Table of formation energy, volume per atom and density for crystals that contain zirconium

For 12 crystals that contain zirconium I calculated the formation energy, volume per atom and density with PBEsol, running the calculations in VASP 6.6.1. The results are in the table that follows. The mean atomic mass is not a result of the calculations. It follows from the formula.

<table>
<tr><th>crystal</th><th>structure</th><th>formation energy (eV/atom)</th><th>volume per atom (Å³)</th><th>mean atomic mass (u)</th><th>density (g/cm³)</th></tr>
<tr><td>DyZrHf2</td><td>Pmm2</td><td>0.071</td><td>23.10</td><td>152.7</td><td>10.975</td></tr>
<tr><td>ZrTa3Si3Ge</td><td>Pm</td><td>-0.509</td><td>15.80</td><td>98.9</td><td>10.390</td></tr>
<tr><td>ZrIr3Si3Ge</td><td>Pm</td><td>-0.617</td><td>15.47</td><td>103.1</td><td>11.065</td></tr>
<tr><td>Zr2Ti2Si3Ge</td><td>Pm</td><td>-0.879</td><td>16.19</td><td>54.4</td><td>5.578</td></tr>
<tr><td>ZrNbW2N4</td><td>Pmm2</td><td>-0.965</td><td>10.47</td><td>76.0</td><td>12.048</td></tr>
<tr><td>Zr3Hf3C4N2</td><td>P321</td><td>-1.165</td><td>12.18</td><td>73.8</td><td>10.059</td></tr>
<tr><td>Zr2HfO</td><td>C2/c</td><td>-1.484</td><td>17.18</td><td>94.2</td><td>9.107</td></tr>
<tr><td>Zr2HfN4</td><td>I-42d</td><td>-1.497</td><td>15.38</td><td>59.6</td><td>6.431</td></tr>
<tr><td>Zr3CN2</td><td>P-6m2</td><td>-1.527</td><td>12.13</td><td>52.3</td><td>7.155</td></tr>
<tr><td>ZrTi2N3</td><td>Cmcm</td><td>-1.894</td><td>10.26</td><td>38.2</td><td>6.179</td></tr>
<tr><td>Sr2ZrSnO6</td><td>P4/mbm</td><td>-2.884</td><td>13.51</td><td>48.1</td><td>5.915</td></tr>
<tr><td>ZrHfNb2O8</td><td>I-42m</td><td>-3.015</td><td>10.61</td><td>48.6</td><td>7.611</td></tr>
</table>

As a tendency, the mean atomic mass and the volume per atom rise together in this table. The tendency does not hold for ZrNbW2N4 and Sr2ZrSnO6. The mean atomic mass of ZrNbW2N4 is 76.0 u and that of Sr2ZrSnO6 is 48.1 u, but the volume per atom of ZrNbW2N4, 10.47 Å³, is smaller than the 13.51 Å³ of Sr2ZrSnO6. Comparing ZrIr3Si3Ge with Zr2Ti2Si3Ge gives another exception. With 103.1 u against 54.4 u, the mean atomic mass of ZrIr3Si3Ge is higher, whereas its volume per atom is smaller: 15.47 Å³ against 16.19 Å³. These calculations cannot tell us whether every one of these crystals can actually be made. Some are known only on paper.